This table covers 17 crystals of two elements. Its columns give the minimum optical phonon frequency and maximum zone-centre phonon frequency without LO shift. The numbers come from r2SCAN calculations run in the unnamed plane-wave code. The average atomic mass is given for reference. It follows from the formula of each crystal.

| crystal | structure | min. optical phonon at Γ (cm⁻¹) | max. phonon at Γ, no LO shift (cm⁻¹) | mean atomic mass (u) |
|---|---|---|---|---|
| WMo | Cmme | 105.7 | 257 | 139.9 |
| SiGe2 | P-3m1 | 69.3 | 406 | 57.8 |
| In2Ni | CdI2 type | 62.0 | 205 | 96.1 |
| SrGe4 | I4/mmm | 73.2 | 193 | 75.6 |
| SiF3 | Fm-3m | -96.6 | 677 | 21.3 |
| YSn3 | Fm-3m | 62.6 | 100 | 111.3 |
| TaBe2 | cubic Laves | 178.4 | 657 | 66.3 |
| NbAl3 | I4/mmm | 174.8 | 366 | 43.5 |
| MoO2 | rutile | 129.0 | 687 | 42.6 |
| Al7Ni | I4/mmm | 91.8 | 378 | 30.9 |
| Ti3Sn | Cu3Au type | 161.4 | 249 | 65.6 |
| PdO | P4_2/mmc | 156.3 | 606 | 61.2 |
| CoSn | NiAs type | 146.6 | 222 | 88.8 |
| CuIr | Pmmn | 96.3 | 224 | 127.9 |
| EuB6 | Pm-3m | 149.4 | 1255 | 31.0 |
| TaMo | Cmmm | 176.9 | 217 | 138.4 |
| NbAl5 | P6_322 | 126.4 | 378 | 38.0 |

Which crystal has the highest minimum optical phonon frequency? The answer is TaBe2, with 178.4 cm⁻¹. The lowest minimum optical phonon frequency is found for SiF3, with -96.6 cm⁻¹. We looked for a connection between the minimum optical phonon frequency and the maximum zone-centre phonon frequency without LO shift. In this table, none is clearly visible. CoSn and EuB6 make an instructive pair. The minimum optical phonon frequency is 146.6 cm⁻¹ for CoSn and 149.4 cm⁻¹ for EuB6. The maximum zone-centre phonon frequency without LO shift, however, is 222 cm⁻¹ for CoSn and 1255 cm⁻¹ for EuB6.

The table lists the phonon frequencies. By convention, an imaginary frequency is written as a negative number. Whenever one appears, the structure cannot be stable in this form.